For 16 crystals that contain nitrogen, the density and mean nearest-neighbour distance given here come from r2SCAN calculations run in VASP. Unlike the other columns, the mean atomic mass follows directly from the formula.

| crystal | structure | density (g/cm³) | mean atomic mass (u) | mean nearest-neighbour distance (Å) |
|---|---|---|---|---|
| Hf2ZnIN3 | P4/mmm | 9.4 | 84.47 | 2.281 |
| Nb3W3C2N4 | Cm | 12.0 | 75.86 | 2.170 |
| HfMoN2 | P3m1 | 11.5 | 75.61 | 2.224 |
| HfNbN2 | Imma | 11.2 | 74.85 | 2.215 |
| ZrTaNb4N6 | C2/m | 9.2 | 60.65 | 2.196 |
| Nb2SiN | Amm2 | 6.7 | 56.98 | 2.285 |
| Al3Sb2N | Imm2 | 4.4 | 56.41 | 2.172 |
| Ga5SbAs2N4 | P3m1 | 6.1 | 56.35 | 2.054 |
| CrMo2N3 | P-3m1 | 8.4 | 47.65 | 2.105 |
| Sc2AlIn3N6 | C2/m | 6.5 | 45.45 | 2.184 |
| Al3Ga3As2N4 | Pmm2 | 4.9 | 41.33 | 2.031 |
| ZnGaN2 | P-4m2 | 5.8 | 40.78 | 1.948 |
| ZrTi2N3 | C2/m | 6.1 | 38.16 | 2.144 |
| B2AsN | Pm | 4.5 | 27.64 | 1.686 |
| Si2GeN4 | Pm | 4.0 | 26.40 | 1.744 |
| Al6AsN5 | Cm | 3.5 | 25.57 | 1.934 |

The mean nearest-neighbour distance of Nb2SiN, 2.285 Å, is the largest mean nearest-neighbour distance listed, while that of B2AsN, 1.686 Å, is the smallest mean nearest-neighbour distance. A larger mean nearest-neighbour distance generally goes with a higher mean atomic mass across these crystals. The tendency does not hold for Nb2SiN and Nb3W3C2N4. With a larger mean nearest-neighbour distance (2.285 Å against 2.170 Å), Nb2SiN still has a lower mean atomic mass (56.98 u against 75.86 u). Similar mean nearest-neighbour distances (2.281 Å for Hf2ZnIN3, 2.285 Å for Nb2SiN) come here with clearly different mean atomic masses, 84.47 u and 56.98 u.